Listed here are 9 lithium vacancies with their maximum shift of a host atom, maximum gap near the Fermi level and outward shift of the neighbours, calculated at the PBE level using GPAW.

| crystal | crystal structure | defect | max. shift of a host atom (Å) | max. gap near the Fermi level (eV) | mean outward shift of neighbours (Å) |
|---|---|---|---|---|---|
| LiGaS2 | R3m | Li vacancy, cell of 27 atoms | 0.2 | 0.4 | −0.2 |
| Li4SiGeS6 | Cm | Li vacancy (site 1 of 2), cell of 35 atoms | 0.2 | 2.2 | −0.1 |
| Li2Zn2AsP | R3m | Li vacancy (10-fold site), +1.2% biaxial strain in the (0001) plane, cell of 23 atoms | 0.1 | 0.8 | −0.1 |
| Li5TiP3 | C2/c | Li vacancy (site 2 of 3), cell of 35 atoms | 0.3 | 0.7 | 0.0 |
| LiBeAs | P4/nmm | Li vacancy, cell of 47 atoms | 0.1 | 1.1 | 0.0 |
| LiGaSeS | P3m1 | Li vacancy, cell of 35 atoms | 0.2 | 0.9 | 0.0 |
| LiYS2 | R-3m | Li vacancy, cell of 27 atoms | 0.1 | 2.0 | 0.1 |
| LiBr | I4/mmm | Li vacancy, +2% biaxial strain in the (001) plane, cell of 31 atoms | 0.1 | 4.8 | 0.1 |
| LiH | rock salt | Li vacancy, cell of 53 atoms | 0.1 | 3.1 | 0.1 |

Crystals with a larger outward shift of the neighbours mostly have a larger maximum gap near the Fermi level as well. The tendency does not hold for the Li vacancy in Li5TiP3 and the Li vacancy in Li4SiGeS6. The outward shift of the neighbours is 0.0 Å for the Li vacancy in Li5TiP3 and −0.1 Å for the Li vacancy in Li4SiGeS6, so it is larger for the Li vacancy in Li5TiP3, whereas the maximum gap near the Fermi level of the Li vacancy in Li5TiP3 (0.7 eV) is smaller than that of the Li vacancy in Li4SiGeS6 (2.2 eV). The maximum gap near the Fermi level ranges from 0.4 eV for the Li vacancy in LiGaS2 to 4.8 eV for the Li vacancy in LiBr.